# Calculated bulk modulus and shear modulus of crystals that contain titanium

Below are the bulk modulus and shear modulus of 12 crystals that contain titanium. All values come from calculations with PBE in VASP 6.6.1.

```
crystal,bulk modulus (GPa),shear modulus (GPa)
Ti2AlN3 (P-3m1),264,182
Pr2TiAlO6 (R-3),153,68
TiInO3 (cubic perovskite),173,68
TiSiO4 (Pnc2),245,112
ZrTi2N3 (Immm),258,161
TiSi2GeN4O2 (P1),101,59
TiGeO3 (cubic perovskite),180,83
TiAl2Ag (Heusler),95,20
TiRuO4 (P-42_1m),234,96
Ba2ZrTiO6 (P4/mmm),153,98
TiGeO4 (Cmmm),204,116
TiSiN2O (P2_1),108,47
```

With 182 GPa, the shear modulus of Ti2AlN3 is the highest in the table. The shear modulus of TiAl2Ag, 20 GPa, is the lowest. On the whole, the shear modulus and the bulk modulus rise together: where the shear modulus is higher, the bulk modulus is mostly higher too. The trend does not hold for Ba2ZrTiO6 and TiGeO3. Although Ba2ZrTiO6 has the higher shear modulus, 98 GPa compared with 83 GPa, its bulk modulus of 153 GPa is lower than that of TiGeO3, 180 GPa. The calculations say nothing about whether all of these crystals can be made. Some of them have so far only been described on paper.